### Crystals of two elements, mean nearest-neighbour distance and Debye temperature

This entry collects mean nearest-neighbour distance and Debye temperature of 17 crystals of two elements. We calculated everything with SevenNet-l3i5+D3(BJ), using SevenNet.

```
crystal    structure  mean nearest-neighbour distance (Å)  elastic Debye temperature (K)
SrS        rock salt                                 2.99                            307
Mg3Bi2         P-3m1                                 2.95                            144
CdSe        wurtzite                                 2.65                            160
HgS           P6_3mc                                 2.57                            140
CdS         wurtzite                                 2.54                            187
AlAs     zinc blende                                 2.46                            333
GaAs        wurtzite                                 2.45                            266
MgS           P6_3mc                                 2.44                            354
ZnS           P6_3mc                                 2.33                            329
InN      zinc blende                                 2.18                            346
ZnO        rock salt                                 2.15                            485
HfO2          P2_1/c                                 2.08                            450
HfO2          Pca2_1                                 2.07                            478
BAs      zinc blende                                 2.07                            466
ZnO         wurtzite                                 1.99                            378
SiC           P6_3mc                                 1.88                            945
As2O3          Fd-3m                                 1.83                            199
```

The mean nearest-neighbour distance of SrS is largest in the table at 2.99 Å, while that of As2O3 is smallest at 1.83 Å. In most cases the crystal with the larger mean nearest-neighbour distance has the lower Debye temperature. MgS and As2O3 don't fit this. The mean nearest-neighbour distance of MgS is larger (2.44 Å vs. 1.83 Å), but its Debye temperature of 354 K is higher than the 199 K of As2O3. ZnO (rock salt) also goes against the trend when compared with ZnO (wurtzite). It has the larger mean nearest-neighbour distance, 2.15 Å to 1.99 Å, and still its Debye temperature of 485 K is higher than the 378 K found for ZnO (wurtzite).